### Calculated lattice parameter a, density and density of states near the Fermi level of crystals of space group Pmc2_1 that contain boron

The 7 crystals of space group Pmc2_1 that contain boron in the table were treated with PBEsol in VASP, and their lattice parameter a, density and density of states near the Fermi level are given as calculated. The mean atomic mass is not a calculated result but follows directly from the chemical formula.

```
crystal  mean atomic mass (u)  a (Å)  density (g/cm³)  DOS within 0.2 eV of the Fermi level (states/eV per atom)
HfVB2                   62.76   3.06            9.607                                                        0.4
ZrHfB2                  72.83   3.22            9.331                                                        0.6
HfTiB2                  61.99   3.12            8.886                                                        0.5
ScHfB2                  61.27   3.19            7.955                                                        0.7
FeCoB2                  34.10   3.01            7.428                                                        0.6
InBPN                   42.65   3.37            5.192                                                        0.1
AlBSbN                  43.39   3.47            4.211                                                        0.1
```

- Crystals with a higher mean atomic mass tend to have a higher density as well.
- One departure from this trend concerns AlBSbN and FeCoB2. Although the mean atomic mass of AlBSbN is higher (43.39 u versus 34.10 u), its density is lower (4.211 g/cm³ versus 7.428 g/cm³).
- AlBSbN is less dense than FeCoB2 despite its heavier atoms, because those atoms take up more room, with a volume per atom of 17.1 Å³ against 7.6 Å³. Since density is mean atomic mass divided by volume per atom, this accounts for the difference.
- Averaged over the 4 crystals that contain hafnium, the density is 8.945 g/cm³, against 5.610 g/cm³ for the rest.